# Formation energies of crystals of three elements

For 14 crystals of three elements, the formation energies were calculated with PBE+D3 using CP2K 2026.2, and the results are collected in the table below. The mean atomic mass is determined by the formula and does not depend on the calculations.

```
crystal            mean atomic mass (u)  formation energy (eV/atom)
ZnHg2Te3 (I-4m2)                 141.56                      -0.306
AlGaBi2 (P3m1)                   128.67                       0.065
BiSb3Se6 (R3m)                   104.81                      -0.294
BaCa2Sb2 (Cmc2_1)                 92.20                      -1.082
SiGeSn2 (R3m)                     84.53                       0.119
GaInAs2 (P3m1)                    83.60                      -0.273
In3AsP2 (P3m1)                    80.22                      -0.268
Cu2SeBr (R3m)                     71.49                      -0.230
SrCd2S3 (Cmmm)                    68.10                      -0.954
Si3Pb3N8 (R3)                     58.42                       0.201
Rb5PH2 (P4/mmm)                   57.54                      -0.103
CuPS2 (Amm2)                      39.66                       0.075
Ca2SnO4 (Pbam)                    37.55                      -2.453
SiGeO4 (Pmmm)                     27.45                      -2.066
```

At the top of the range for formation energy is Si3Pb3N8, with 0.201 eV/atom. At the bottom is Ca2SnO4, with -2.453 eV/atom. Knowing the formation energy of a crystal in this table tells us little about its mean atomic mass.